The table lists the formation energy, density and volume per atom of 10 crystals that contain cadmium, which we calculate with PET-OMAD-S in UPET 0.3.1. The formula fixes the mean atomic mass, so this column is not a calculated result.

| crystal | mean atomic mass (u) | formation energy (eV/atom) | density (g/cm³) | volume per atom (Å³) |
|---|---|---|---|---|
| CdAs (rock salt) | 93.7 | 0.1384 | 7.215 | 21.56 |
| ZnCdTe2 (I4/mcm) | 108.2 | 0.0472 | 7.268 | 24.73 |
| Zn2CdHgTe4 (P3m1) | 119.3 | -0.3085 | 6.354 | 31.17 |
| SrCd2AsP (P4mm) | 83.7 | -0.4670 | 5.123 | 27.12 |
| SrCd2Sb2 (P-3m1) | 111.2 | -0.5073 | 6.248 | 29.55 |
| Cd2SnS3 (I4/mmm) | 73.3 | -0.5105 | 5.819 | 20.91 |
| Cd6TeSe3S2 (C2) | 91.9 | -0.5470 | 5.484 | 27.84 |
| Cd7Se2S5 (I-4m2) | 78.9 | -0.6100 | 5.107 | 25.67 |
| MgZn3Cd3Se7 (R3m) | 79.3 | -0.6829 | 5.202 | 25.32 |
| Ti2CdN2 (P4mm) | 47.2 | -0.9394 | 4.973 | 15.77 |

The table shows a tendency for the mean atomic mass to increase with the volume per atom. SrCd2AsP departs from this tendency. Its volume per atom is larger than that of ZnCdTe2 (27.12 Å³ against 24.73 Å³), but its mean atomic mass is lower (83.7 u against 108.2 u). Cd7Se2S5 and CdAs contradict the tendency too. The volume per atom is 25.67 Å³ for Cd7Se2S5 and 21.56 Å³ for CdAs, so Cd7Se2S5 has the larger volume per atom, yet the mean atomic mass of Cd7Se2S5, at 78.9 u, is lower than the value of 93.7 u for CdAs.